The entries in the table are the minimum direct gaps of 7 crystals that contain yttrium, computed with HSE06@PBE in GPAW. These calculations start from structures relaxed with PBE, not with the method used for the properties themselves. The mean atomic mass in the table is not a result of the calculations but follows directly from the chemical formula.

```
crystal	structure	mean atomic mass (u)	minimum direct gap (eV)
Cs2LiYCl6	Fm-3m	57.44	6.6
YBiO3	P3m1	69.18	3.5
Y4PClO4	C2/m	48.60	1.5
Y2MgTe4	P-6m2	101.79	1.9
LuYO3	R32	62.37	6.2
YAlO3	R32	32.78	6.0
YTaO4	I-4m2	55.64	4.9
```

The largest minimum direct gap in the table belongs to Cs2LiYCl6 (6.6 eV), the smallest to Y4PClO4 (1.5 eV). If the crystals are sorted by minimum direct gap, their mean atomic mass shows no clear pattern.